Below are band gaps of 11 crystals that contain scandium. We calculated them with VASP at the SCAN level. We did not relax the structures again here. They had already been relaxed with PBEsol. The mean atomic mass follows directly from each formula.

| crystal | structure | mean atomic mass (u) | band gap (eV) |
|---|---|---|---|
| Sc3TiAl2O9 | P4/mmm | 25 | 0.00 |
| Sc2AlGaO6 | Cm | 28 | 4.49 |
| ScGaN2 | P-6m2 | 36 | 0.76 |
| YSc3AlInN6 | Pmm2 | 37 | 1.22 |
| YScInN3 | Imm2 | 48 | 1.62 |
| ScGa4In3N8 | P1 | 49 | 1.34 |
| ScTa2VO8 | Imm2 | 49 | 0.00 |
| LaScIn2O6 | P-3m1 | 51 | 2.30 |
| Sc4Se3S | Pm-3m | 56 | 0.00 |
| ScBiO3 | P4mm | 60 | 1.56 |
| MgSc4ZnSe8 | F-43m | 64 | 0.92 |

The table shows no clear link between band gap and mean atomic mass. 3 crystals in the table contain gallium. Their mean band gap is 2.20 eV, compared with 0.95 eV for the remaining ones.